Films with (100) faces: calculated density of states near the Fermi level and work function

The table below lists 15 films with (100) faces together with their density of states near the Fermi level and work function, all of which were calculated with PBE in GPAW. It should be kept in mind that the geometries come from a prior relaxation with PBEsol.

| crystal | crystal structure | film | DOS within 0.2 eV of the Fermi level (states/eV per atom) | work function (eV) |
|---|---|---|---|---|
| FeCo(100) | Cmmm | 5.6 Å | 1.142 | 3.4 |
| VS2(100) | rutile | 8.5 Å | 0.911 | 5.6 |
| HfNi2Si2(100) | I4/mmm | 7.4 Å | 0.819 | 4.7 |
| TiGa3(100) | – | 8 Å, Ga at the surface | 0.723 | 4.3 |
| HfTiSi2(100) | Pmn2_1 | 3.7 Å | 0.708 | 4.1 |
| Nb2AsP(100) | Imm2 | 6.7 Å | 0.652 | 4.6 |
| MnAlGe(100) | P4/nmm | 7.7 Å | 0.633 | 4.6 |
| Cu2Pt(100) | I4/mmm | 5.5 Å | 0.621 | 5.1 |
| CuAu2Pt3(100) | C2/m | 17.0 Å | 0.575 | 5.2 |
| CuSe2(100) | Pnnm | 12.4 Å | 0.478 | 5.0 |
| HfTiSiC(100) | Pmn2_1 | 7.6 Å | 0.435 | 3.2 |
| Si3Ge2C(100) | I-4m2 | 5.4 Å | 0.427 | 4.9 |
| TiPt4Si2Ge(100) | – | 7 Å, Ti at the surface | 0.415 | 4.3 |
| Al2CoCu(100) | Pmn2_1 | 8.2 Å | 0.375 | 4.6 |
| Pt6Si3GeSn2(100) | – | 7 Å, Sn at the surface | 0.340 | 4.3 |

For this set of crystals, the work function and the density of states near the Fermi level vary largely independently of one another.